For 10 crystals of space group P2_1, the table gives band gaps. The values come from revTPSS calculations run in VASP 6.6.1. Geometries come from a prior relaxation with PBEsol. The mean atomic mass is not a calculated result. It follows from the formula.

| crystal | band gap (eV) | mean atomic mass (u) |
|---|---|---|
| Pt2Bi3Sb | 0.0 | 190 |
| Pt2Bi3P | 0.0 | 175 |
| CoIrSi2 | 0.0 | 77 |
| CoPdSi2 | 0.0 | 55 |
| WMoO6 | 1.3 | 47 |
| Na3AsSe2S2 | 1.0 | 46 |
| Na3PSe2S2 | 1.7 | 40 |
| AlInBN3 | 2.3 | 32 |
| SiGeN2O | 3.9 | 29 |
| SiO2 | 6.0 | 20 |

On the whole, mean atomic mass runs against band gap: where the band gap is larger, the mean atomic mass tends to be lower. The trend does not hold for WMoO6 and Na3AsSe2S2. Although the band gap of WMoO6 is larger (1.3 eV versus 1.0 eV), its mean atomic mass is higher (47 u versus 46 u). A mean band gap of 3.7 eV holds for the 3 crystals that contain oxygen, against 0.7 eV for the rest.